The table lists the ionisation energy, surface energy and mean nearest-neighbour distance of 12 films with (100) faces that contain oxygen, calculated with PBEsol in GPAW 26.7.0.

| crystal | crystal structure | film | ionisation energy (eV) | surface energy (J/m²) | mean nearest-neighbour distance (Å) |
|---|---|---|---|---|---|
| AlPO4(100) | I-4 | 5.1 Å | 8.464 | 0.6 | 1.587 |
| MgGeO3(100) | C2/m | 6.2 Å | 7.898 | 0.3 | 1.830 |
| TaPO5(100) | P4/nmm | 9.7 Å | 7.566 | 1.4 | 1.632 |
| ZrSiGe2O8(100) | Cmmm | 9.3 Å | 6.927 | 1.0 | 1.839 |
| AlInO3(100) | C2/m | 6.3 Å | 6.803 | 0.5 | 1.860 |
| NbSi2BiO8(100) | I-4m2 | 3.4 Å | 6.482 | 0.7 | 1.720 |
| Zn2CdO3(100) | Cmc2_1 | 10.1 Å | 6.379 | 1.0 | 1.957 |
| NaGeNO(100) | Pca2_1 | 11.2 Å | 5.577 | 1.1 | 1.894 |
| KLaTiO4(100) | P4/nmm | 3.8 Å | 5.360 | 0.7 | 2.060 |
| ZrO2(100) | P4_2/nmc | 8.9 Å | 5.143 | 1.5 | 2.047 |
| HfO2(100) | P4_2/nmc | 5.3 Å | 4.645 | 1.9 | 2.088 |
| Y2TeO2(100) | I4/mmm | 7.8 Å | 2.930 | 1.2 | 2.320 |

Of all entries, AlPO4(100) has the highest ionisation energy, at 8.464 eV, and Y2TeO2(100) the lowest, at 2.930 eV. Crystals with a higher ionisation energy tend to have a smaller mean nearest-neighbour distance. ZrSiGe2O8(100) runs against this trend: its ionisation energy is higher than that of NbSi2BiO8(100) (6.927 eV against 6.482 eV), yet its mean nearest-neighbour distance, at 1.839 Å, is larger than the 1.720 Å of NbSi2BiO8(100).